## Computed volumes per atom of crystals of two elements

The values in this table are volumes per atom for 10 crystals of two elements, calculated in VASP at the PBEsol level. The mean atomic mass is listed for reference. It is fixed by the formula rather than computed.

```
crystal,structure,mean atomic mass (u),volume per atom (Å³)
NbN,rock salt,53.5,10.49
MnSi,P2_13,41.5,11.18
MoSi2,Fddd,50.7,13.25
Si2Ge,P-3m1,42.9,20.85
WSi,zinc blende,106.0,21.15
SnP,I4mm,74.8,21.88
SnSe,Pnma,98.8,25.94
HgTe,zinc blende,164.1,34.63
K2Ir,antifluorite,90.1,36.48
CsI,rock salt,129.9,55.89
```

On the whole, the mean atomic mass rises along with the volume per atom: where the volume per atom is larger, the mean atomic mass is usually higher too. An example that does not fit is Si2Ge against NbN: 20.85 Å³ against 10.49 Å³ in volume per atom, but 42.9 u against 53.5 u in mean atomic mass, so the mean atomic mass of Si2Ge is lower.

A similar case is K2Ir against WSi. The volume per atom of K2Ir is larger (36.48 Å³ versus 21.15 Å³), but its mean atomic mass of 90.1 u is lower than the 106.0 u of WSi. If you take only the 4 crystals that contain silicon, their mean volume per atom is 16.61 Å³. For the others it is 30.89 Å³.